Density of states near the Fermi level and Fermi velocity of crystals that contain oxygen

Calculations with vdW-DF-cx, carried out in SIESTA 5.4.2, yielded the density of states near the Fermi level and Fermi velocity of the 11 crystals that contain oxygen shown in the table.

| crystal | structure | DOS within 0.2 eV of the Fermi level (states/eV per atom) | mean Fermi velocity (×10⁵ m/s) |
|---|---|---|---|
| PdRuO2 | R-3m | 0.74 | 3.279 |
| ZnCuO2 | P3m1 | 0.70 | 2.127 |
| ZnCoO2 | P-6m2 | 0.56 | 1.362 |
| CuO | P4_2/mmc | 0.54 | 3.080 |
| MgCuO2 | P-6m2 | 0.46 | 2.964 |
| Ca2O | R-3m | 0.41 | 2.324 |
| InCuO2 | R3m | 0.37 | 1.824 |
| AlInO2 | P4/mmm | 0.22 | 3.557 |
| CoPdO2 | R-3m | 0.20 | 4.347 |
| CaCuO2 | P4/mmm | 0.18 | 6.473 |
| PdRhO2 | R-3m | 0.18 | 4.841 |

A general tendency is observed for the Fermi velocity to fall as the density of states near the Fermi level rises. One departure is seen for PdRuO2, whose density of states near the Fermi level of 0.74 states/eV per atom is higher than the 0.37 states/eV per atom of InCuO2, while its Fermi velocity of 3.279 ×10⁵ m/s is higher than the 1.824 ×10⁵ m/s of InCuO2.